For 8 crystals of three elements we tabulate the density of states near the Fermi level and volume per atom. These are computed results, obtained with WC using SIESTA.

```
crystal             DOS within 0.2 eV of the Fermi level (states/eV per atom)  volume per atom (Å³)
Mn3Zn4Ni (Cmmm)                                                          0.70                 12.50
Mn3Zn4Au (Cmmm)                                                          0.62                 13.57
LaRu2P2 (I4/mmm)                                                         0.49                 17.25
YZn3C2 (P6/mmm)                                                          0.41                 12.69
AuPdSn2 (P-3m1)                                                          0.36                 21.37
LaGa3Cu (I4mm)                                                           0.31                 18.78
MgGaAu2 (P6_3/mmc)                                                       0.22                 18.10
Cu2SnTe3 (Imm2)                                                          0.15                 28.80
```

The largest volume per atom in the table belongs to Cu2SnTe3, at 28.80 Å³, and the smallest to Mn3Zn4Ni, at 12.50 Å³. There is a tendency, rather than a strict rule, for a higher density of states near the Fermi level to accompany a smaller volume per atom. The trend does not hold for AuPdSn2 and MgGaAu2. Although the density of states near the Fermi level of AuPdSn2 is higher (0.36 states/eV per atom against 0.22 states/eV per atom), its volume per atom of 21.37 Å³ is larger than the 18.10 Å³ of MgGaAu2. Averaged over the 3 crystals that contain zinc, the volume per atom is 12.92 Å³. For the remaining crystals it is 20.86 Å³.